**Product of resistivity and mean free path, maximum zone-centre phonon frequency without LO shift, minimum optical phonon frequency and formation energy of crystals of space group R-3m**

The product of resistivity and mean free path, maximum zone-centre phonon frequency without LO shift, minimum optical phonon frequency and formation energy of 10 crystals of space group R-3m were computed at the PBEsol level with GPAW. The table below collects the results.

\begin{tabular}{lrrrr}
\hline
crystal & resistivity × mean free path (×10⁻¹⁶ Ω m²) & max. phonon at Γ, no LO shift (cm⁻¹) & min. optical phonon at Γ (cm⁻¹) & formation energy (eV/atom) \\
\hline
ZrHfC2 & 30.49 & 684.1 & 166.4 & -0.9718 \\
ZrTiC2 & 27.41 & 688.6 & 226.7 & -0.8710 \\
HfNbC2 & 10.56 & 702.1 & 153.9 & -0.8418 \\
ZrTaGe2 & 14.69 & 254.8 & 129.0 & -0.4006 \\
Y2C & 17.46 & 397.9 & 135.7 & -0.3408 \\
TiTaSi2 & 11.88 & 396.2 & 167.5 & -0.3072 \\
Al2AsP & 14.05 & 325.2 & 141.7 & -0.3007 \\
AlCu & 7.59 & 307.6 & 172.6 & -0.1188 \\
AuPd & 9.05 & 200.0 & 85.1 & -0.0439 \\
W4Mo & 7.78 & 238.7 & 163.6 & -0.0016 \\
\hline
\end{tabular}

- A larger product of resistivity and mean free path generally went together with a lower formation energy.
- Y2C and HfNbC2 did not follow this tendency. Y2C had the larger product of resistivity and mean free path of the two (17.46 ×10⁻¹⁶ Ω m² against 10.56 ×10⁻¹⁶ Ω m²), but its formation energy of −0.3408 eV/atom was higher than the −0.8418 eV/atom of HfNbC2.
- The largest product of resistivity and mean free path was found for ZrHfC2, at 30.49 ×10⁻¹⁶ Ω m². The smallest product of resistivity and mean free path belonged to AlCu, at 7.59 ×10⁻¹⁶ Ω m².
- Averaged over the 3 crystals that contain zirconium, the product of resistivity and mean free path was 24.20 ×10⁻¹⁶ Ω m². For the remaining crystals the mean was 11.20 ×10⁻¹⁶ Ω m².